# Results for crystals of space group Imm2: band gap and mean nearest-neighbour distance

Values of band gap and mean nearest-neighbour distance for 6 crystals of space group Imm2 are given below. They were calculated with VASP 6.6.1 at the optB88-vdW level. The atomic mass column is taken from the formula. It was not calculated.

| crystal | mean atomic mass (u) | band gap (eV) | mean nearest-neighbour distance (Å) |
|---|---|---|---|
| Ga2BP3 | 40.53 | 0.878 | 2.1233 |
| AgS2N | 46.50 | 0.000 | 1.7854 |
| AgNO2 | 38.47 | 1.180 | 1.5123 |
| In2BP3 | 55.56 | 0.306 | 2.1956 |
| In3SbAs2 | 102.68 | 0.000 | 2.7042 |
| Al2BP3 | 26.28 | 1.042 | 2.1307 |

Consider Al2BP3 1.042 eV, Ga2BP3 0.878 eV, In2BP3 0.306 eV. Only one element differs, moving down a group, and the band gap falls throughout. In most cases, the crystal with the higher mean atomic mass has the smaller band gap. Compare AgNO2 with Al2BP3. The mean atomic mass is 38.47 u for AgNO2 and 26.28 u for Al2BP3. The band gap is 1.180 eV for AgNO2 and 1.042 eV for Al2BP3, so AgNO2 has the larger band gap despite its higher mean atomic mass.